**Crystals that contain tellurium: density and effective hole mass**

This table gives the density and effective hole mass of 12 crystals that contain tellurium as calculated with PBE in CP2K.

| crystal | density (g/cm³) | hole mass (mₑ) |
|---|---|---|
| Zr2TeS3 (C2) | 3.274 | 1.204 |
| SrLi3GaTe4 (P-43m) | 3.991 | 0.770 |
| Sc2GeTe2S2 (Imm2) | 4.103 | 0.337 |
| Zn4TeSeS2 (Pm) | 4.727 | 0.300 |
| Zn3CdTe2S2 (Cmm2) | 4.946 | 0.210 |
| K2LaLuTe4 (C2/m) | 4.975 | 0.364 |
| Y2Te2O (P-6m2) | 5.329 | 0.564 |
| Sc3BiTe4Se2 (Pm) | 5.336 | 0.363 |
| ZnCdTe2 (P-4m2) | 5.450 | 0.145 |
| GeTe (R3m) | 5.843 | 0.211 |
| Pb2TeS (Pm) | 7.198 | 0.165 |
| CdPb5Te6 (C2/m) | 7.711 | 0.176 |

- In most pairs of crystals, the one with the higher density has the smaller effective hole mass.
- The density of Y2Te2O is higher than that of Sc2GeTe2S2, 5.329 g/cm³ compared with 4.103 g/cm³, and still its effective hole mass is larger: 0.564 mₑ for Y2Te2O, 0.337 mₑ for Sc2GeTe2S2.
- No crystal here exceeds CdPb5Te6 in density, which reaches 7.711 g/cm³, and none falls below Zr2TeS3, which comes to 3.274 g/cm³.